**Table of point defects in crystals that contain silicon with change in volume per atom, distance to the site's neighbours and density of states near the Fermi level**

Below are 10 point defects in crystals that contain silicon with their change in volume per atom, distance to the site's neighbours and density of states near the Fermi level. All values are calculated: r2SCAN, run in the unnamed code.

```json
[
  {"crystal": "VSiC2", "crystal structure": "P3m1", "defect": "12.5% Bi", "change in volume (%)": 3.79, "mean distance to neighbours (Å)": 2.30, "DOS within 0.4 eV of the Fermi level (states/eV per atom)": 0.36},
  {"crystal": "TiTaSi4", "crystal structure": "Amm2", "defect": "25% Ge", "change in volume (%)": 3.19, "mean distance to neighbours (Å)": 2.62, "DOS within 0.4 eV of the Fermi level (states/eV per atom)": 0.40},
  {"crystal": "Si5Ge3Sn6", "crystal structure": "Cm", "defect": "16.7% Sb", "change in volume (%)": 0.47, "mean distance to neighbours (Å)": 2.79, "DOS within 0.4 eV of the Fermi level (states/eV per atom)": 0.23},
  {"crystal": "Pd2Si", "crystal structure": "P-62m", "defect": "5.56% Ge", "change in volume (%)": 0.44, "mean distance to neighbours (Å)": 2.64, "DOS within 0.4 eV of the Fermi level (states/eV per atom)": 0.20},
  {"crystal": "TiSi2", "crystal structure": "Fddd", "defect": "12.5% Mg", "change in volume (%)": 1.86, "mean distance to neighbours (Å)": 2.78, "DOS within 0.4 eV of the Fermi level (states/eV per atom)": 0.34},
  {"crystal": "Co3Ni2Si10", "crystal structure": "C2/m", "defect": "Mn-doped, cell of 30 atoms", "change in volume (%)": 0.48, "mean distance to neighbours (Å)": 2.31, "DOS within 0.4 eV of the Fermi level (states/eV per atom)": 0.32},
  {"crystal": "Si3C", "crystal structure": "Imm2", "defect": "3.33% B", "change in volume (%)": -2.42, "mean distance to neighbours (Å)": 1.72, "DOS within 0.4 eV of the Fermi level (states/eV per atom)": 0.09},
  {"crystal": "NiSi", "crystal structure": "P2_13", "defect": "25% Sn", "change in volume (%)": 12.45, "mean distance to neighbours (Å)": 2.57, "DOS within 0.4 eV of the Fermi level (states/eV per atom)": 0.40},
  {"crystal": "WSi2", "crystal structure": "I4/mmm", "defect": "Pt-doped, cell of 48 atoms", "change in volume (%)": 0.48, "mean distance to neighbours (Å)": 2.65, "DOS within 0.4 eV of the Fermi level (states/eV per atom)": 0.12},
  {"crystal": "Zr3Ti3SiGe2", "crystal structure": "P-62m", "defect": "Bi-doped, cell of 54 atoms", "change in volume (%)": 1.10, "mean distance to neighbours (Å)": 2.91, "DOS within 0.4 eV of the Fermi level (states/eV per atom)": 0.62}
]
```

The density of states near the Fermi level and the change in volume per atom tend to rise together in this table. Compare Bi-doped Zr3Ti3SiGe2 and VSiC2 with 12.5% Bi. The density of states near the Fermi level of Bi-doped Zr3Ti3SiGe2 is higher (0.62 states/eV per atom against 0.36 states/eV per atom), but its change in volume per atom, 1.10 %, is smaller than that of VSiC2 with 12.5% Bi, 3.79 %. The change in volume per atom is largest for NiSi with 25% Sn, with 12.45 %, and smallest for Si3C with 3.33% B, with -2.42 %.